**Fermi velocity and maximum atomic spin moment of crystals that contain nitrogen**

Listed below are 17 crystals that contain nitrogen with their Fermi velocity and maximum atomic spin moment, each worked out in VASP with r2SCAN. The structures used here come from an earlier relaxation with PBEsol.

| crystal | structure | mean Fermi velocity (×10⁵ m/s) | max. spin moment of an atom (μB) |
|---|---|---|---|
| HfCrN2 | P4/mmm | 6.4 | 3.006 |
| TiCrN2 | P4/mmm | 6.2 | 2.603 |
| ZrCrN2 | P4/mmm | 6.1 | 3.038 |
| CrWN2 | R-3m | 5.7 | 2.829 |
| TaCrN2 | P3m1 | 4.3 | 2.005 |
| TaCrN2 | I4mm | 4.2 | 2.475 |
| MnN | wurtzite | 4.1 | 2.223 |
| TiCrCN | R3m | 3.8 | 2.444 |
| HfCrN2 | P3m1 | 3.8 | 2.803 |
| MnN | NiAs type | 3.6 | 2.631 |
| Mn2AsN | P-6m2 | 3.1 | 2.166 |
| AlRuN2 | P-4m2 | 2.8 | 0.523 |
| NbCrN2 | P-6m2 | 2.7 | 1.658 |
| Co2NCl | P3m1 | 2.5 | 1.917 |
| NaTiBrN | R3m | 2.5 | 0.867 |
| NaTiIN | R3m | 2.5 | 0.859 |
| Ni2NF | R3m | 1.9 | 0.726 |

Looking down the maximum atomic spin moment column, the largest value belongs to ZrCrN2 (3.038 μB) and the smallest to AlRuN2 (0.523 μB). A higher Fermi velocity mostly goes with a larger maximum atomic spin moment here, although the trend is not strict. TaCrN2 (P3m1) goes against this: its Fermi velocity is higher than that of MnN (NiAs type) (4.3 ×10⁵ m/s against 3.6 ×10⁵ m/s), yet its maximum atomic spin moment is smaller (2.005 μB against 2.631 μB). The series TiCrN2 2.603 μB, ZrCrN2 3.038 μB, HfCrN2 (P4/mmm) 3.006 μB changes only one element, each time to the next one down the group, but the maximum atomic spin moment goes up at some steps and down at others.